## Calculated surface energy, net spin moment per atom and density of states near the Fermi level of films with (10-11) faces

Using VASP with PBEsol, I obtained the surface energy, net spin moment per atom and density of states near the Fermi level of 10 films with (10-11) faces, listed in the table below.

```
crystal        crystal structure   film  surface energy (J/m²)  net moment per atom (μB)  DOS within 0.2 eV of the Fermi level (states/eV per atom)
Ni(10-11)                    hcp  5.6 Å                    2.4                       0.7                                                       1.95
Ni2Pt(10-11)               P-3m1  4.3 Å                    2.4                       0.6                                                       1.78
Ni4Pd(10-11)                R-3m  6.6 Å                    2.3                       0.6                                                       1.68
CoRh(10-11)                 R-3m  6.7 Å                    2.5                       1.0                                                       1.51
Ni3Au2(10-11)               R-3m  9.4 Å                    1.5                       0.3                                                       1.40
Fe2Ni3(10-11)               R-3m  6.4 Å                    2.7                       1.5                                                       1.24
Fe3Ni2(10-11)               R-3m  9.9 Å                    2.7                       1.9                                                       1.21
Fe2Ni(10-11)           CdI2 type  7.9 Å                    2.4                       2.0                                                       1.18
Fe2O3(10-11)                R-3c  5.8 Å                    1.7                       0.8                                                       0.78
CrB2(10-11)               P6/mmm  5.8 Å                    1.7                       0.0                                                       0.61
```

Of the crystals in the table, Ni(10-11) has the highest density of states near the Fermi level (1.95 states/eV per atom) and CrB2(10-11) the lowest (0.61 states/eV per atom). I could not identify a clear trend linking the surface energies to the densities of states near the Fermi level in this set.